Computed values of longitudinal speed of sound and shear modulus for crystals of space group P3m1

The table below lists the longitudinal speed of sound and shear modulus of 12 crystals of space group P3m1, as calculated with PET-MAD-S 1.6 in UPET.

```
crystal     longitudinal speed of sound (km/s)  shear modulus (GPa)
MgCuSe2                                    4.1                14.64
Zn2Cd2SeS3                                 4.4                22.02
KNa3Au8                                    3.1                25.22
Y2MgAg2Sn                                  4.0                27.43
Zn4TeSe2S                                  4.4                28.80
GaInAs2                                    4.3                31.66
Al4SbAs3                                   5.4                35.42
Ga5In3P8                                   5.4                41.02
Ga2AsP                                     5.2                44.73
Al3GaIn2N6                                 7.5                90.02
Hf3Al2WC2                                  5.3               116.13
HfNbW4C6                                   5.9               136.64
```

As a rule, though not without exceptions, the longitudinal speed of sound is higher for those crystals whose shear modulus is higher. If KNa3Au8 is compared with MgCuSe2, the tendency is seen to be reversed. The shear modulus of KNa3Au8 (25.22 GPa) is higher than that of MgCuSe2 (14.64 GPa), whereas its longitudinal speed of sound (3.1 km/s) is lower than that of MgCuSe2 (4.1 km/s). A second departure from the trend is seen for Y2MgAg2Sn and Zn2Cd2SeS3. Here the higher shear modulus is held by Y2MgAg2Sn, at 27.43 GPa as opposed to 22.02 GPa, whereas its longitudinal speed of sound of 4.0 km/s is lower than the value of 4.4 km/s calculated for Zn2Cd2SeS3. At one end of the range lies HfNbW4C6, whose shear modulus of 136.64 GPa is the highest in the table. At the other end lies MgCuSe2, with 14.64 GPa. The 3 crystals that contain aluminium have a mean shear modulus of 80.52 GPa, whereas the mean for the others is 41.35 GPa.

Whether all of these crystals can actually be made is not shown by calculations of this kind, and some exist only on paper.